### Density, density of states near the Fermi level and band gap in crystals that contain yttrium

This table covers 8 crystals that contain yttrium. Its columns give the density, density of states near the Fermi level and band gap. The numbers come from PBEsol calculations run in VASP 6.6.1.

```
crystal,structure,density (g/cm³),DOS within 0.2 eV of the Fermi level (states/eV per atom),band gap (eV)
YMg2,cubic Laves,3.01,1.12,0.00
Y2MgCdNi,Cmmm,5.50,0.83,0.00
Y2Mg3In3,P-6m2,4.70,0.65,0.00
YPtBi,P4_2/mmc,10.74,0.52,0.00
LuYAuOs,F-43m,13.64,0.48,0.00
BaY2PdO5,Immm,6.49,0.48,0.00
YPt2SnP,P4/nmm,10.90,0.43,0.00
YAuO2,P3m1,8.27,0.26,0.00
```

A pattern appears when we sort by density of states near the Fermi level. As the density of states near the Fermi level becomes higher, the density mostly becomes lower. Some crystals may break the pattern. Be careful with this trend. For LuYAuOs, the density of states near the Fermi level is 0.48 states/eV per atom and the density is 13.64 g/cm³. For YAuO2, the density of states near the Fermi level is 0.26 states/eV per atom and the density is 8.27 g/cm³. Here the higher density of states near the Fermi level comes with a density that is higher. The density is highest for LuYAuOs. Its value is 13.64 g/cm³. The density is lowest for YMg2. Its value is 3.01 g/cm³. Now split the table into two groups. 3 crystals contain magnesium. Their mean density is 4.40 g/cm³. The remaining crystals have a mean density of 10.01 g/cm³.

The method PBEsol usually underestimates band gaps. That is, its band gaps are usually smaller than measured ones.